14 crystals that contain iron, each with its formation energy and degree of spin polarisation near the Fermi level. The numbers come from my PBEsol calculations in SIESTA 5.4.2.

| crystal | structure | formation energy (eV/atom) | degree of spin polarisation (%) |
|---|---|---|---|
| FePd | CsCl type | 0.09 | 85 |
| Fe3Co2Pd | P-3m1 | 0.06 | 74 |
| Fe2MoB4 | Immm | −0.49 | 64 |
| FePb2O3 | Immm | −1.10 | 63 |
| SrZrFe2O6 | P4/mmm | −2.21 | 59 |
| Mn2FePd3 | Pmmm | −0.07 | 58 |
| FeCoNi2 | Pmm2 | −0.07 | 56 |
| Ti2MnAl2FePt2 | P-4m2 | −0.72 | 56 |
| TaFePb2O6 | Pmm2 | −2.00 | 49 |
| Fe2CoNi | I4/mmm | 0.00 | 49 |
| Fe3Co2 | Fmmm | 0.03 | 40 |
| Fe7Co | Im-3m | −0.01 | 33 |
| FeCoB | Ima2 | −0.38 | 21 |
| MnFe4Co3 | Pm | 0.03 | 2 |

FePd has the highest formation energy in the table, 0.09 eV/atom. SrZrFe2O6 has the lowest, −2.21 eV/atom. There is no obvious link between the formation energy and the degree of spin polarisation near the Fermi level in these data.